Calculations with PBE in CP2K yield the electron affinity, ionisation energy and band gap of 6 films that contain germanium, which the table collects. The crystal structures had been relaxed beforehand with PBEsol.

```
crystal        crystal structure             film  electron affinity (eV)  ionisation energy (eV)  band gap (eV)
Si3Ge2Sn(010)               Imm2  4.0 Å, H-capped                    3.06                     4.6           1.51
Ge2SiN4(010)              P2_1/m            6.0 Å                    4.75                     6.2           1.48
Si2GeC(100)               Pmn2_1            6.8 Å                    4.61                     5.0           0.36
SiGe2(11-20)                P3m1  4.0 Å, H-capped                    2.84                     5.0           2.12
SiGeN2O(100)                P2_1            4.8 Å                    4.25                     7.1           2.80
GeSnO4(010)                 Cmmm            6.6 Å                    6.61                     7.9           1.26
```

With 2.80 eV, SiGeN2O(100) has the largest band gap of all, while the band gap of Si2GeC(100), 0.36 eV, is the smallest in the table. On the whole, a larger electron affinity goes with a smaller band gap. Ge2SiN4(010) and Si2GeC(100) depart from this pattern. The electron affinity is larger for Ge2SiN4(010) (4.75 eV) than for Si2GeC(100) (4.61 eV), yet the band gap of Ge2SiN4(010), at 1.48 eV, is larger than the 0.36 eV found for Si2GeC(100).